Computed volume per atom, band gap and density for crystals that contain oxygen

For this numerical experiment the volume per atom, band gap and density of 17 crystals that contain oxygen were calculated with LDA, using the unnamed code, and the results are collected in the following table. The mean atomic mass is included for comparison. It follows from the formula and is not an outcome of the calculations.

| crystal | structure | volume per atom (Å³) | band gap (eV) | mean atomic mass (u) | density (g/cm³) |
|---|---|---|---|---|---|
| H6C2SO | P2_1/c | 8.7 | 3.84 | 8 | 1.49 |
| SiO2 | P4_32_12 | 14.0 | 5.57 | 20 | 2.37 |
| SiO2 | Pbcn | 7.5 | 6.09 | 20 | 4.42 |
| SiO2 | fluorite | 7.6 | 1.85 | 20 | 4.36 |
| MgO | wurtzite | 11.4 | 3.54 | 20 | 2.94 |
| Al2O3 | corundum | 8.3 | 6.43 | 20 | 4.07 |
| TiO2 | anatase | 11.0 | 2.08 | 27 | 4.01 |
| CaO | rock salt | 13.0 | 3.45 | 28 | 3.57 |
| BaTiO3 | R3m | 12.3 | 2.15 | 47 | 6.31 |
| SnO2 | P4_2/mnm | 11.9 | 1.16 | 50 | 7.03 |
| In2O3 | Ia-3 | 12.7 | 1.16 | 56 | 7.24 |
| AgO | zinc blende | 14.6 | 0.00 | 62 | 7.04 |
| HfO2 | fluorite | 10.4 | 3.66 | 70 | 11.18 |
| BaSeO | I4mm | 24.3 | 0.93 | 77 | 5.29 |
| PbO2 | P4_2/mnm | 13.8 | 0.00 | 80 | 9.61 |
| Ag3O | P-31m | 14.2 | 0.00 | 85 | 9.93 |
| BiClO | P4/nmm | 17.7 | 2.59 | 87 | 8.13 |

Crystals with a higher mean atomic mass tend to have a larger volume per atom as well, although the trend is not strict. An exception to the trend appears when HfO2 is compared with SiO2 (P4_32_12). The mean atomic mass of HfO2, 70 u, is higher than that of SiO2 (P4_32_12), 20 u, and still its volume per atom is smaller, 10.4 Å³ against 14.0 Å³. At the upper end of the volume per atom values stands BaSeO with 24.3 Å³, and at the lower end stands SiO2 (Pbcn) with 7.5 Å³.